### Calculated band gap and effective electron mass of crystals of two elements

This table gives calculated band gap and effective electron mass for 7 crystals of two elements. The calculations used LDA and were run in PySCF 2.15.1. The structures come from an earlier relaxation with rev-vdW-DF2. No calculation was needed for the mean atomic mass. It is fixed by each formula.

```
crystal  structure  band gap (eV)  electron mass (mₑ)  mean atomic mass (u)
WSe2      P6_3/mmc          0.944                 0.4                   114
BN            Fmm2          3.269                 0.5                    12
GeI2     CdI2 type          1.876                 0.3                   109
BN        P6_3/mmc          3.348                 0.5                    12
WTe2           R3m          0.864                 0.4                   146
SnSe          Pnma          0.422                 0.1                    99
SnS           Pnma          0.750                 0.2                    75
```

On the whole, the band gap and the effective electron mass rise together, though not in every case. The tendency does not hold for GeI2 and WTe2. With 1.876 eV, GeI2 has a larger band gap than WTe2 (0.864 eV), while its effective electron mass, 0.3 mₑ, is smaller than that of WTe2 (0.4 mₑ).